Calculated density of states near the Fermi level, change in volume per atom and distance to the site's neighbours for point defects in crystals that contain cobalt

For 6 point defects in crystals that contain cobalt, we calculated the density of states near the Fermi level, change in volume per atom and distance to the site's neighbours with TPSS, using VASP. The results are given below.

| crystal | crystal structure | defect | DOS within 0.4 eV of the Fermi level (states/eV per atom) | change in volume (%) | mean distance to neighbours (Å) |
|---|---|---|---|---|---|
| V6CoIr | Pm-3 | Ni-doped, cell of 32 atoms | 0.93 | 0.13 | 2.63 |
| CoNi4Si10 | I4/mmm | 10% As | 0.31 | 3.26 | 2.61 |
| Al3CoNiRu | P3m1 | 25% Pd | 0.47 | 0.75 | 2.55 |
| FeCo | CsCl type | 12.5% Sc | 0.70 | 3.90 | 2.54 |
| CoSi2 | fluorite | 25% Cd | 0.59 | 13.74 | 2.52 |
| Al4Co3Ir | P4/mmm | 16.7% Mn | 0.50 | 0.48 | 2.46 |

Ni-doped V6CoIr has the highest density of states near the Fermi level in the table, and CoNi4Si10 with 10% As has the lowest density of states near the Fermi level. No systematic trend connects the density of states near the Fermi level with the change in volume per atom in the table.